## Volume per atom and band gap for a set of crystals of space group Pmmn

The volume per atom and band gap of 11 crystals of space group Pmmn are collected here. Each value is the result of a calculation with r2SCAN+D3(BJ) in VASP 6.6.1.

```
crystal  volume per atom (Å³)  band gap (eV)
LaTe2                  31.708          0.000
ZrIN                   24.286          1.674
CuTe                   22.407          0.000
ZrBrN                  21.486          2.217
WMoSe4                 20.512          1.017
WMoS4                  17.921          1.020
CuSe                   17.864          0.000
ReMoS4                 17.712          0.000
TiClO                  16.037          0.000
CuS                    15.626          0.000
AlClO                  14.628          6.803
```

The volume per atom is largest for LaTe2, at 31.708 Å³, and smallest for AlClO, at 14.628 Å³. Knowing the volume per atom of a crystal here says little about its band gap. Down the group, the volume per atom rises at each step: CuS 15.626 Å³, CuSe 17.864 Å³, CuTe 22.407 Å³.